In what follows, 12 point defects in crystals that contain carbon are compared by their density of states near the Fermi level, defect formation energy and outward shift of the neighbours, all calculated with r2SCAN in VASP.

| crystal | crystal structure | defect | DOS within 0.4 eV of the Fermi level (states/eV per atom) | defect formation energy (eV) | mean outward shift of neighbours (Å) |
|---|---|---|---|---|---|
| SrHfB2C2 | P-3m1 | C vacancy, cell of 23 atoms | 0.3 | 3.155 | 0.112 |
| HfTi3C2N2 | P4/mmm | Ti vacancy (next to 2 C and 4 N), cell of 31 atoms | 0.2 | 4.796 | 0.122 |
| Zr2Ti2CN3 | R3m | Zr-on-Ti antisite (next to 3 C and 3 N), cell of 32 atoms | 0.3 | 0.127 | 0.056 |
| Zr2Hf2C3N | R-3m | N vacancy, cell of 31 atoms | 0.2 | 3.969 | 0.045 |
| YC2 | I4/mmm | Y vacancy, cell of 23 atoms | 0.2 | 3.631 | 0.056 |
| Si3Ge3C2 | P3m1 | C vacancy (next to 3 Ge and 1 Si), cell of 31 atoms | 0.1 | 0.107 | -0.176 |
| Nb2CN | R-3m | C-on-N antisite, cell of 28 atoms | 0.3 | 1.121 | -0.045 |
| Hf2Mo2C3 | R3m | Mo vacancy (6-fold site), cell of 27 atoms | 0.4 | 4.850 | 0.059 |
| TiTaNbC3 | I4mm | Ta vacancy, cell of 29 atoms | 0.2 | 5.376 | 0.066 |
| TaNbC | P3m1 | Ta-on-Nb antisite, cell of 27 atoms | 0.3 | -0.133 | -0.009 |
| Hf2CN | P2/m | Hf vacancy (site 4 of 4), cell of 23 atoms | 0.1 | 5.997 | 0.092 |
| Ti2TaNbC4 | R3m | Ta-on-Nb antisite, cell of 32 atoms | 0.3 | -0.110 | -0.010 |

Across the table, the defect formation energy is highest for the Hf vacancy in Hf2CN (5.997 eV) and lowest for the Ta-on-Nb antisite in TaNbC (-0.133 eV). A larger outward shift of the neighbours is, for the most part, accompanied by a higher defect formation energy. An exception appears with the C vacancy in SrHfB2C2 and the Mo vacancy in Hf2Mo2C3. Although the C vacancy in SrHfB2C2 has the larger outward shift of the neighbours (0.112 Å against 0.059 Å), its defect formation energy of 3.155 eV is lower than the 4.850 eV of the Mo vacancy in Hf2Mo2C3. Another counterexample involves the Ti vacancy in HfTi3C2N2 and the Ta vacancy in TiTaNbC3. The outward shift of the neighbours of the Ti vacancy in HfTi3C2N2 is larger, at 0.122 Å against 0.066 Å for the Ta vacancy in TiTaNbC3, whereas its defect formation energy, 4.796 eV, is lower than that of the Ta vacancy in TiTaNbC3, 5.376 eV. The 5 crystals that contain hafnium have a mean defect formation energy of 4.553 eV, the others one of 1.446 eV. Here the defects carry no charge, and their energies assume exchange of atoms with the pure elements.